## Computed volume per atom and elastic constant C12 for crystals of three elements

For 11 crystals of three elements, the table lists the volume per atom and elastic constant C12 as computed with Stillinger-Weber. I ran all calculations in LAMMPS 22 Jul 2025.

| crystal | structure | volume per atom (Å³) | C12 (GPa) |
|---|---|---|---|
| Zn6Te5Se | P-4m2 | 27.406 | 38 |
| Zn5Te4Se | I-4 | 27.166 | 47 |
| Zn4CdTe5 | R3m | 29.431 | 38 |
| Zn3Te2Se | P3m1 | 26.434 | 55 |
| Zn2HgS3 | P6_3mc | 21.465 | 67 |
| Zn5Se2S3 | I-4m2 | 21.032 | 54 |
| ZnCd7Se8 | P3m1 | 26.985 | 36 |
| Zn2HgTe3 | I-4m2 | 30.064 | 31 |
| Zn2HgTe3 | P3m1 | 30.040 | 38 |
| Hg6TeS5 | P31m | 26.357 | 50 |
| Hg2TeS | P-4m2 | 29.085 | 37 |

Zn2HgTe3 (I-4m2) shows the largest volume per atom in the table, 30.064 Å³, while Zn5Se2S3 shows the smallest, 21.032 Å³. In general, the elastic constant C12 is lower where the volume per atom is larger, although the trend is not strict. An exception: Zn4CdTe5 has a larger volume per atom than ZnCd7Se8 (29.431 Å³ against 26.985 Å³), yet its elastic constant C12 of 38 GPa is higher than the 36 GPa of ZnCd7Se8. Averaged over the 8 crystals that contain tellurium, the volume per atom is 28.248 Å³. The remaining crystals average 23.161 Å³.